## Defect formation energy and outward shift of the neighbours of point defects in crystals that contain strontium

Below are the defect formation energy and outward shift of the neighbours of 15 point defects in crystals that contain strontium. Each value comes from a PBEsol calculation carried out in VASP 6.6.1.

| crystal | crystal structure | defect | defect formation energy (eV) | mean outward shift of neighbours (Å) |
|---|---|---|---|---|
| SrMg2Bi2 | P-3m1 | Mg vacancy, cell of 29 atoms | 2.0 | -0.072 |
| SrFe2As2 | I4/mmm | Fe vacancy, cell of 24 atoms | 0.5 | -0.169 |
| SrCaTi2O6 | I-42m | Ti-on-Sr antisite, cell of 40 atoms | 3.7 | -0.094 |
| SrHfSb2 | R-3m | Sb vacancy, cell of 27 atoms | 2.9 | 0.149 |
| Sr2HfTiO6 | I4/m | Sr vacancy, cell of 29 atoms | 8.9 | 0.063 |
| Sr2TiSnO6 | I4/m | Sr vacancy, cell of 29 atoms | 9.1 | 0.062 |
| SrAgAs | P6_3/mmc | As-on-Ag antisite, cell of 24 atoms | 0.6 | 0.109 |
| Sr2MnO4 | I4/mmm | O vacancy (next to 1 Mn), cell of 27 atoms | 4.1 | 0.108 |
| SrZn2Sb2 | P-3m1 | Sb vacancy, cell of 29 atoms | 2.2 | -0.386 |
| BaSrPt2As2 | P-3m1 | Ba-on-Sr antisite, cell of 24 atoms | 0.3 | 0.045 |
| SrHfNi2Sb2 | R3m | Ni-on-Hf antisite, cell of 24 atoms | 2.8 | -0.237 |
| Ba2SrTi3O9 | P4mm | O vacancy (site 4 of 6), cell of 29 atoms | 5.2 | 0.271 |
| Sr2HfSnO6 | I4/m | Hf-on-Sr antisite, cell of 30 atoms | 4.8 | -0.265 |
| Sr4LiMg | I422 | Sr-on-Mg antisite, cell of 24 atoms | 0.7 | 0.141 |
| Sr5Si3 | I4/mcm | Si vacancy (8-fold site), cell of 31 atoms | 1.6 | 0.096 |

The defect formation energy ranges from 0.3 eV for the Ba-on-Sr antisite in BaSrPt2As2 up to 9.1 eV for the Sr vacancy in Sr2TiSnO6. Knowing the outward shift of the neighbours of one of these crystals tells us little about its defect formation energy. The mean defect formation energy is 6.7 eV for the 4 crystals that contain titanium and 2.0 eV for those that do not. All defects considered here are neutral, with energies given for atoms exchanged with the pure elements.